# On the volume per atom and net spin moment per atom outside the frozen 4f shells of crystals that contain iron

Calculations with PBE in VASP provide the volume per atom and net spin moment per atom outside the frozen 4f shells of the 13 crystals that contain iron gathered in the table below. Of the quantities in the table, only the mean atomic mass is not a calculated result, being given by the formula of each crystal.

```
crystal               volume per atom (Å³)  net moment per atom, without frozen 4f (μB)  mean atomic mass (u)
LaSmFe2Sn4 (Cmcm)                    23.78                                         0.00                 109.5
TbFe4Sb12 (Im-3)                     22.66                                         0.06                 108.4
Tb3ZnFe3 (Cmcm)                      19.41                                         0.48                 101.4
TbFeGe (P-6m2)                       19.17                                         0.09                  95.8
Sm3FeSi2 (Pnma)                      23.10                                         0.00                  93.8
NdFe2Co2Ge2 (Pnnm)                   15.14                                         0.97                  74.2
Tb2Ho6Fe5C12 (C2/m)                  14.12                                         0.23                  69.2
DyFe9Ge4 (I4/mcm)                    13.61                                         1.20                  68.3
DyAl2Fe3 (P6/mmm)                    15.46                                         0.83                  64.0
NdFe4C (Pnma)                        13.03                                         1.14                  63.3
Sm2Mn2Al2Fe13 (C2/m)                 13.46                                         1.28                  62.7
Nd4Fe3B6 (R-3m)                      14.66                                         0.19                  62.3
SmAl8Fe4 (I4/mmm)                    14.80                                         0.42                  45.4
```

Grouping the crystals shows a mean net spin moment per atom outside the frozen 4f shells of 0.21 μB for the 4 that contain terbium, set against 0.67 μB for all the others. The net spin moment per atom outside the frozen 4f shells broadly moves against the volume per atom, so that crystals whose volume per atom is larger tend to have a net spin moment per atom outside the frozen 4f shells that is smaller. The tendency does not hold everywhere. Compared with Nd4Fe3B6, Tb3ZnFe3 has the larger volume per atom (19.41 Å³ against 14.66 Å³) but a net spin moment per atom outside the frozen 4f shells that is larger, 0.48 μB against 0.19 μB.